Crystals that contain iron and their calculated Fermi velocity, degree of spin polarisation near the Fermi level, mean nearest-neighbour distance and net spin moment per atom

All Fermi velocity, degree of spin polarisation near the Fermi level, mean nearest-neighbour distance and net spin moment per atom values for the 8 crystals that contain iron below were calculated in VASP at the PBE level.

| crystal | structure | mean Fermi velocity (×10⁵ m/s) | degree of spin polarisation (%) | mean nearest-neighbour distance (Å) | net moment per atom (μB) |
|---|---|---|---|---|---|
| Nb2FeRu | P4/mmm | 3.20 | 33 | 2.6880 | 0.37 |
| ZnFeNiAg | Pmm2 | 2.98 | 54 | 2.5833 | 0.79 |
| AlFeAsN | P3m1 | 3.00 | 48 | 2.0478 | 0.91 |
| FeCu2 | fluorite | 3.37 | 61 | 2.4234 | 0.97 |
| MnFeCo2 | I-4m2 | 2.57 | 6 | 2.4520 | 0.97 |
| FePd3 | C2/m | 3.24 | 64 | 2.6860 | 1.01 |
| FeCoNi2 | P-3m1 | 2.83 | 69 | 2.4945 | 1.37 |
| MnFeCo2 | P4/mmm | 2.93 | 61 | 2.4636 | 2.24 |

The net spin moment per atom and the mean nearest-neighbour distance show no clear relation to each other in this table. At one end of the range stands Nb2FeRu, whose mean nearest-neighbour distance of 2.6880 Å is the largest in the table, and at the other end AlFeAsN, with 2.0478 Å.